### Calculated maximum atomic spin moments of crystals that contain strontium

For 9 crystals that contain strontium, maximum atomic spin moments were computed. The method was r2SCAN+rVV10, and the program was VASP. The table shows the results. The mean atomic mass comes from the formula, not from the calculations.

```
crystal	structure	max. spin moment of an atom (μB)	mean atomic mass (u)
Sr2NbFeO6	P4/mmm	4.01	42.00
SrFeO2	P4/mmm	3.38	43.87
SrMnO3	cubic perovskite	2.68	38.11
SrCrO3	cubic perovskite	1.94	37.52
BaSrNiMoO6	F-43m	1.68	47.56
Sr2NiMoO6	Fm-3m	1.67	42.59
Sr2HfRuO6	P4/mmm	1.46	55.08
Ba2Sr2RhIrO8	Amm2	0.88	62.36
BaSrRhO4	I4mm	0.63	55.98
```

The maximum atomic spin moment is largest for Sr2NbFeO6 (4.01 μB) and smallest for BaSrRhO4 (0.63 μB). Crystals with a higher mean atomic mass mostly have a smaller maximum atomic spin moment. Sr2NbFeO6 does not follow this. Its mean atomic mass is higher than that of SrCrO3, 42.00 u against 37.52 u. Yet its maximum atomic spin moment is larger: 4.01 μB against 1.94 μB. The mean maximum atomic spin moment is 1.06 μB for the 3 crystals that contain barium. It is 2.52 μB for the rest. For Sr2NbFeO6 and Sr2NiMoO6, the mean atomic mass is close: 42.00 u and 42.59 u. The maximum atomic spin moment, however, is 4.01 μB for Sr2NbFeO6 and 1.67 μB for Sr2NiMoO6. The calculations say nothing about whether each crystal can be made. Some of them exist only on paper.